## Minimum direct gap, lattice parameter a and effective electron mass of crystals with the cubic perovskite structure that contain oxygen

Below are 6 crystals with the cubic perovskite structure that contain oxygen with their minimum direct gap, lattice parameter a and effective electron mass, all computed at the rSCAN level using GPAW 26.7.0.

```
crystal  minimum direct gap (eV)  a (Å)  electron mass (mₑ)
CaHfO3                      4.59  4.082                0.52
SrSiO3                      4.35  3.664                0.33
LuGaO3                      4.33  3.803                0.50
LaGaO3                      4.09  3.897                0.62
YGaO3                       3.91  3.821                0.52
CaTiO3                      2.80  3.853                0.59
```

- Looking across the table, effective electron mass and lattice parameter a mostly move together, a larger effective electron mass usually meaning a larger lattice parameter a.
- Compare CaTiO3 and CaHfO3: CaTiO3 has the larger effective electron mass, 0.59 mₑ against 0.52 mₑ, yet its lattice parameter a of 3.853 Å is smaller than the 4.082 Å found for CaHfO3.
- Of all entries, LaGaO3 has the largest effective electron mass, at 0.62 mₑ, and SrSiO3 the smallest, at 0.33 mₑ.